Below are the elastic constant C11, Debye temperature, volume per atom and shear modulus of 9 crystals that contain lead. Each value comes from a SevenNet-l3i5 calculation carried out in SevenNet.

| crystal | structure | C11 (GPa) | elastic Debye temperature (K) | volume per atom (Å³) | shear modulus (GPa) |
|---|---|---|---|---|---|
| GePbSeS | P4/mmm | 97.61 | 246 | 25.45 | 30 |
| MnAlPb | P4/nmm | 115.70 | 236 | 18.41 | 32 |
| Si11Pb | P3m1 | 127.88 | 372 | 22.24 | 32 |
| MgCdPb2N4 | I-4 | 123.84 | 273 | 16.59 | 33 |
| La2HfPbO6 | R-3 | 183.54 | 303 | 16.69 | 41 |
| PbBiO3 | cubic perovskite | 218.36 | 281 | 16.68 | 43 |
| CaNb2PbO6 | P4/mmm | 329.68 | 425 | 13.62 | 60 |
| Li2PbTeO6 | R3 | 173.49 | 449 | 11.43 | 61 |
| Sr2HfPbO6 | P4/mmm | 268.78 | 425 | 14.92 | 73 |

Crystals with a larger volume per atom tend to have a lower shear modulus. One exception is La2HfPbO6, which has a larger volume per atom than MgCdPb2N4 (16.69 Å³ against 16.59 Å³) but a higher shear modulus (41 GPa against 33 GPa).